# Mean nearest-neighbour distance and density of states near the Fermi level in a set of sheets that contain tellurium

This brief collects calculated values of mean nearest-neighbour distance and density of states near the Fermi level for 8 sheets that contain tellurium. All calculations were done with LDA in CP2K.

```
crystal            form  mean nearest-neighbour distance (Å)  DOS within 0.2 eV of the Fermi level (states/eV per atom)
SiSnTe2S2      2 layers                               2.4901                                                       0.33
MnFeTe2    single layer                               2.5367                                                       0.56
Ni2SbTe2   single layer                               2.5475                                                       0.47
MoTeSe     single layer                               2.5825                                                       0.18
ZnSiTe3    single layer                               2.6843                                                       0.36
SiTe2          3 layers                               2.6981                                                       0.45
VSbTe4     single layer                               2.7174                                                       0.51
TiTe2          4 layers                               2.7286                                                       0.47
```

There is no clear connection between the density of states near the Fermi level and the mean nearest-neighbour distance of these crystals. Among these crystals, TiTe2 has the largest mean nearest-neighbour distance (2.7286 Å) and SiSnTe2S2 the smallest (2.4901 Å).